7 point defects in crystals that contain lutetium, distance to the site's neighbours and change in volume per atom. All values calculated with CHGNet 0.3.0 in the chgnet package.

| crystal | crystal structure | defect | mean distance to neighbours (Å) | change in volume (%) |
|---|---|---|---|---|
| LuScSi2O7 | C2 | Al-doped, cell of 44 atoms | 1.76 | 0.838 |
| LuTaO4 | C2/c | Nb-doped, cell of 24 atoms | 1.93 | 0.277 |
| LuNi2B2C | I4/mmm | 10% Al | 2.23 | 1.554 |
| La5LuO9 | Cm | 5.56% N | 2.44 | 0.673 |
| LuS | rock salt | Y-doped, cell of 32 atoms | 2.74 | 0.835 |
| LuInPd | P-62m | 16.7% Sn | 2.78 | -0.199 |
| LuAu | CsCl type | 25% Zr | 3.04 | -1.820 |

The largest distance to the site's neighbours belongs to LuAu with 25% Zr, at 3.04 Å. The smallest belongs to Al-doped LuScSi2O7, at 1.76 Å. The table shows a tendency toward a smaller distance to the site's neighbours in crystals with a larger change in volume per atom. One exception: Y-doped LuS, with change in volume per atom 0.835 %, has a distance to the site's neighbours of 2.74 Å, while Nb-doped LuTaO4, with change in volume per atom 0.277 %, has 1.93 Å. So Y-doped LuS has the larger change in volume per atom but its distance to the site's neighbours is larger.